**Band gaps of crystals of space group P-4m2, calculated values**

Using FLEUR MaX-R8.1 at the revPBE level, I obtained the band gaps of 8 crystals of space group P-4m2, as listed below. Before these calculations, I relaxed the crystal structures with PBEsol. I obtained the mean atomic mass from the formula of each crystal, not from the calculations.

```
crystal     band gap (eV)  mean atomic mass (u)
NbAlO4               2.29                    31
NbInO4               2.06                    45
YNbO4                1.73                    41
Al2Ga3InP6           1.48                    47
GaAlSb2              0.52                    85
ZrSnS4               0.00                    56
GaInSb2              0.00                   107
HfAlTlBi2            0.00                   166
```

Crystals with a larger band gap mostly have a lower mean atomic mass. The tendency does not hold for NbInO4 and YNbO4: although the band gap of NbInO4 (2.06 eV) is larger than that of YNbO4 (1.73 eV), the mean atomic mass of NbInO4 (45 u) is higher than that of YNbO4 (41 u).

revPBE usually underestimates band gaps compared with measurement.